A comparison of electron affinity, ionisation energy and band gap in films that contain cadmium

The table below lists the electron affinity, ionisation energy and band gap of 9 films that contain cadmium, calculated with revTPSS in VASP 6.6.1. The calculations were performed on structures that had been relaxed with r2SCAN beforehand.

```json
[
  {"crystal": "CdGeAs2(110)", "crystal structure": "I-42d", "film": "8.4 Å", "electron affinity (eV)": 4.342, "ionisation energy (eV)": 5.025, "band gap (eV)": 0.683},
  {"crystal": "HgCdTe2(11-20)", "crystal structure": "R3m", "film": "9.4 Å", "electron affinity (eV)": 4.054, "ionisation energy (eV)": 5.153, "band gap (eV)": 1.100},
  {"crystal": "MgCd2Te2Se(11-20)", "crystal structure": "P3m1", "film": "8.9 Å", "electron affinity (eV)": 3.631, "ionisation energy (eV)": 5.586, "band gap (eV)": 1.955},
  {"crystal": "CdHgS2(100)", "crystal structure": "Pmn2_1", "film": "12.7 Å", "electron affinity (eV)": 4.481, "ionisation energy (eV)": 5.728, "band gap (eV)": 1.247},
  {"crystal": "Cd3Se2S(010)", "crystal structure": "Cmc2_1", "film": "11.0 Å", "electron affinity (eV)": 4.379, "ionisation energy (eV)": 5.804, "band gap (eV)": 1.425},
  {"crystal": "CsCdBr3(10-10)", "crystal structure": "P6_3/mmc", "film": "6.6 Å", "electron affinity (eV)": 2.265, "ionisation energy (eV)": 5.814, "band gap (eV)": 3.550},
  {"crystal": "Cd2SeS(100)", "crystal structure": "Pmn2_1", "film": "4.3 Å", "electron affinity (eV)": 3.693, "ionisation energy (eV)": 5.889, "band gap (eV)": 2.196},
  {"crystal": "CdSe(11-20)", "crystal structure": "wurtzite", "film": "4.3 Å", "electron affinity (eV)": 3.605, "ionisation energy (eV)": 5.967, "band gap (eV)": 2.361},
  {"crystal": "CdF2(111)", "crystal structure": "fluorite", "film": "6.2 Å", "electron affinity (eV)": 4.694, "ionisation energy (eV)": 8.201, "band gap (eV)": 3.507}
]
```

The band gap ranges from 0.683 eV for CdGeAs2(110) to 3.550 eV for CsCdBr3(10-10). On the whole, a larger band gap is accompanied by a higher ionisation energy.

One departure from the trend concerns CsCdBr3(10-10) and CdSe(11-20). With 3.550 eV against 2.361 eV, CsCdBr3(10-10) has the larger band gap, but its ionisation energy (5.814 eV) is lower than that of CdSe(11-20) (5.967 eV). CsCdBr3(10-10) and CdF2(111) have nearly the same band gap (3.550 eV and 3.507 eV), yet their ionisation energy values differ clearly, at 5.814 eV against 8.201 eV.